The table lists band gap and effective hole mass for 9 crystals that contain indium. All values were calculated at the PW91 level with GPAW.

```
crystal      structure  band gap (eV)  hole mass (mₑ)
InP        zinc blende           0.44           0.091
GaInP2             R3m           0.50           0.135
AlIn2N3          I-4m2           0.44           0.175
AlIn2P3          I-4m2           1.13           0.199
AlGaInP3          Imm2           1.34           0.224
ScInN2            R-3m           1.89           0.421
Sr2InAgO4       P4/mmm           1.16           0.631
ScAlInN3          P3m1           1.70           0.688
GaInO3             R-3           1.48           1.806
```

For the 4 entries that contain phosphorus, the mean band gap is 0.85 eV. It is 1.33 eV for all other entries. In most cases, the larger the effective hole mass, the larger the band gap. One exception: effective hole mass is 1.806 mₑ for GaInO3 and 0.421 mₑ for ScInN2, while band gap is 1.48 eV for GaInO3 and 1.89 eV for ScInN2, so the band gap of GaInO3 is smaller despite its larger effective hole mass.

Measured band gaps are usually larger than those obtained with PW91.